### Tabulated volume per atom, longitudinal speed of sound and density of crystals that contain selenium

The table below lists the volume per atom, longitudinal speed of sound and density of 15 crystals that contain selenium, calculated with PET-MAD-S 1.6+D3(BJ) in UPET 0.3.1.

| crystal | structure | volume per atom (Å³) | longitudinal speed of sound (km/s) | density (g/cm³) |
|---|---|---|---|---|
| Na4SeS | Pmmn | 23.7 | 4.676 | 2.37 |
| SrSe | rock salt | 30.3 | 4.390 | 4.57 |
| In2Ag2Te3Se | C2 | 31.8 | 3.165 | 5.92 |
| Cd2Hg2SeS3 | Pmm2 | 26.2 | 3.410 | 6.35 |
| Cd2Hg2Te3Se | Cm | 33.2 | 2.874 | 6.80 |
| AlAgTeSe | I2_12_12_1 | 27.0 | 3.671 | 5.24 |
| GaInAg2Se4 | I-4 | 25.9 | 3.512 | 5.74 |
| Zn3HgSe2S2 | Pmm2 | 22.3 | 4.094 | 5.76 |
| Cd2HgTe2Se | Imm2 | 32.6 | 2.986 | 6.44 |
| Ca4Se3S | Pm-3m | 25.0 | 5.347 | 3.57 |
| Al4Cu4TeSe3S4 | P1 | 20.2 | 5.130 | 4.39 |
| Ca2SeS | P4/mmm | 24.2 | 5.752 | 3.28 |
| Ga2CuAgTe3Se | Pc | 27.2 | 3.573 | 5.89 |
| Cd3Hg2SeS4 | I-4m2 | 26.0 | 3.542 | 6.05 |
| ScAlGa2Se6 | R3 | 21.6 | 4.482 | 5.27 |

With 5.752 km/s, the longitudinal speed of sound of Ca2SeS is the highest in the table. That of Cd2Hg2Te3Se, 2.874 km/s, is the lowest. The table shows a tendency for the longitudinal speed of sound to be lower in crystals whose density is higher.

Ca4Se3S and Na4SeS run against this tendency. Ca4Se3S has the higher density of the two (3.57 g/cm³ and 2.37 g/cm³), while its longitudinal speed of sound is higher (5.347 km/s and 4.676 km/s). The 4 crystals that contain cadmium have a mean longitudinal speed of sound of 3.203 km/s, while the others average 4.345 km/s.